### Distance to the site's neighbours and change in volume per atom of copper-doped crystals

For 14 copper-doped crystals, the distance to the site's neighbours and change in volume per atom were obtained from CHGNet 0.3.0 calculations in the chgnet package and are collected in the following table.

| crystal | crystal structure | defect | mean distance to neighbours (Å) | change in volume (%) |
|---|---|---|---|---|
| Co2PdSi6 | P-3m1 | Cu-doped, cell of 36 atoms | 2.4522 | -0.573 |
| FeNi3 | Cu3Au type | Cu-doped, cell of 32 atoms | 2.4992 | 0.128 |
| PdSe2 | Pa-3 | Cu-doped, cell of 24 atoms | 2.6058 | -0.113 |
| GaIr | CsCl type | Cu-doped, cell of 32 atoms | 2.6689 | -0.061 |
| NiO | R-3m | Cu-doped, cell of 28 atoms | 2.1370 | 0.320 |
| ZrHfO4 | I4_1/a | Cu-doped, cell of 24 atoms | 1.9722 | 0.311 |
| MnNi3 | Cu3Au type | Cu-doped, cell of 32 atoms | 2.5263 | 0.538 |
| MgZnO2 | P3m1 | Cu-doped, cell of 36 atoms | 2.0242 | 0.070 |
| HfO2 | P2_1/c | Cu-doped, cell of 24 atoms | 2.1741 | -1.191 |
| ZnSiN2 | R3m | Cu-doped, −1% biaxial strain in the (0001) plane, cell of 28 atoms | 1.9980 | -0.133 |
| ZnCd2Te2Se | Imm2 | Cu-doped, cell of 30 atoms | 2.5549 | -0.897 |
| Mn2Fe2CoNi11 | Pmmm | Cu-doped, cell of 32 atoms | 2.5070 | -0.029 |
| LiHgP | R3m | Cu-doped, +3% biaxial strain in the (111) plane, cell of 24 atoms | 2.4324 | -2.926 |
| Fe3Co4Ni5 | Amm2 | Cu-doped, cell of 24 atoms | 2.5185 | 0.411 |

When the change in volume per atom is compared with the distance to the site's neighbours, no clear pattern emerges. Nearly the same distance to the site's neighbours is calculated for Cu-doped Co2PdSi6 (2.4522 Å) and Cu-doped LiHgP (2.4324 Å), while the values of the change in volume per atom, -0.573 % and -2.926 %, are clearly different. Of all entries, Cu-doped MnNi3 shows the largest change in volume per atom (0.538 %) and Cu-doped LiHgP the smallest (-2.926 %).